Below you will find 8 cadmium-doped crystals with their substitution energy and distance to the site's neighbours, all of them computed with r2SCAN in the unnamed code.

```
crystal  crystal structure                      defect  substitution energy (eV)  mean distance to neighbours (Å)
In                  I4/mmm  Cd-doped, cell of 27 atoms                     0.130                           3.3049
PbTe             rock salt  Cd-doped, cell of 32 atoms                     0.409                           3.1431
Al                     hcp  Cd-doped, cell of 48 atoms                     0.928                           2.8828
Mg2ZnO3              P-3m1  Cd-doped, cell of 36 atoms                     1.119                           2.2158
Al3Ni                 Cmmm  Cd-doped, cell of 32 atoms                     1.135                           2.7696
Al5Ni3                C2/m  Cd-doped, cell of 32 atoms                     1.284                           2.7157
InS                   Pnnm  Cd-doped, cell of 32 atoms                     1.284                           2.6466
ScN            zinc blende  Cd-doped, cell of 32 atoms                     5.963                           2.2664
```

The lowest substitution energy belongs to Cd-doped In, at 0.130 eV. The highest belongs to Cd-doped ScN, at 5.963 eV. Looking down the columns, the crystals with the higher substitution energy usually have the smaller distance to the site's neighbours. This does not hold for Cd-doped Al5Ni3 and Cd-doped Mg2ZnO3. Although Cd-doped Al5Ni3 has a higher substitution energy, 1.284 eV against 1.119 eV, its distance to the site's neighbours of 2.7157 Å is larger than the 2.2158 Å of Cd-doped Mg2ZnO3. Cd-doped Mg2ZnO3 and Cd-doped Al3Ni are a useful pair here: almost the same substitution energy (1.119 eV versus 1.135 eV), but a clearly different distance to the site's neighbours (2.2158 Å versus 2.7696 Å). All defects here are neutral. Their energies refer to atoms exchanged with the pure elements.